### Computed volume per atom, band gap and formation energy across crystals that contain silicon

Below are the calculated volume per atom, band gap and formation energy of 14 crystals that contain silicon. All values were obtained with mBEEF in VASP 6.6.1.

\begin{tabular}{lrrr}
\hline
crystal & volume per atom (Å³) & band gap (eV) & formation energy (eV/atom) \\
\hline
MgSiSbAs (I2\_12\_12\_1) & 26.503 & 1.28 & -0.2253 \\
MgZnSi2Sb2As2 (C2) & 25.490 & 0.91 & -0.1469 \\
SiSnAs2 (I-42d) & 24.296 & 0.00 & 0.1296 \\
MgSiAsP (I2\_12\_12\_1) & 21.909 & 1.86 & -0.4684 \\
SiPbO4 (I-4) & 18.206 & 2.35 & -1.8713 \\
Zr2WSi2 (P4/mbm) & 16.735 & 0.00 & -0.7068 \\
TiNbSi (P-62m) & 15.616 & 0.00 & -0.6477 \\
HfTi2NiSi4 (Pm) & 14.867 & 0.00 & -0.4631 \\
Si5SnN8 (Pm) & 11.236 & 3.50 & -0.9218 \\
Hf2SiGeO8 (I-4m2) & 11.052 & 5.75 & -3.1534 \\
HfSiO4 (I4\_1/amd) & 10.634 & 5.99 & -3.4717 \\
TiSiO4 (I-4m2) & 9.977 & 2.51 & -3.0385 \\
CdSiO3 (R-3c) & 9.234 & 3.34 & -2.0312 \\
CuSiO3 (R3c) & 8.401 & 0.00 & -1.7738 \\
\hline
\end{tabular}

The formation energy ranges from −3.4717 eV/atom for HfSiO4 to 0.1296 eV/atom for SiSnAs2. As a rule, though with exceptions, the crystals with a higher formation energy also have a larger volume per atom.

The tendency does not hold for CuSiO3 and Hf2SiGeO8. The formation energy of CuSiO3 is higher, −1.7738 eV/atom against −3.1534 eV/atom, but its volume per atom, 8.401 Å³, is smaller than that of Hf2SiGeO8, 11.052 Å³. One more deviation occurs between HfTi2NiSi4 and SiPbO4. Despite the higher formation energy of HfTi2NiSi4 (−0.4631 eV/atom, compared with −1.8713 eV/atom for SiPbO4), its volume per atom is smaller: 14.867 Å³ against 18.206 Å³. Averaged over the 6 crystals that contain oxygen, the formation energy is −2.5566 eV/atom, against −0.4313 eV/atom for the rest.